We begin with a table of 6 antimony-doped crystals and their maximum atomic spin moment and gap between filled and empty levels. The values come from calculations with HSE06@PBE, carried out in GPAW 26.7.0. Before these calculations, the structures had been relaxed with another method, PBE+D3(BJ).

```
crystal,crystal structure,defect,max. spin moment of an atom (μB),gap between filled and empty levels (eV)
BiSCl,Pnma,"Sb-doped, cell of 24 atoms",0.152,0.491
SiS2,Ibam,"Sb-doped, cell of 36 atoms",0.287,1.500
NbSeSBr2,C2/m,"Sb-doped, cell of 30 atoms",0.306,0.942
BeBr2,Ibam,"Sb-doped, cell of 30 atoms",0.313,1.753
ZnCl2,P4_2/nmc,"Sb-doped, cell of 24 atoms",0.332,1.632
MgCdCl4,C2/m,"Sb-doped, cell of 36 atoms",0.338,1.741
```

Crystals with a larger gap between filled and empty levels tend to have a larger maximum atomic spin moment as well. We should not read too much into this tendency. For Sb-doped SiS2 the gap between filled and empty levels is 1.500 eV and for Sb-doped NbSeSBr2 it is 0.942 eV, so Sb-doped SiS2 has the larger gap between filled and empty levels. Its maximum atomic spin moment, however, is smaller, at 0.287 μB against 0.306 μB. Among the crystals in the table, Sb-doped MgCdCl4 has the largest maximum atomic spin moment (0.338 μB), and Sb-doped BiSCl has the smallest maximum atomic spin moment (0.152 μB).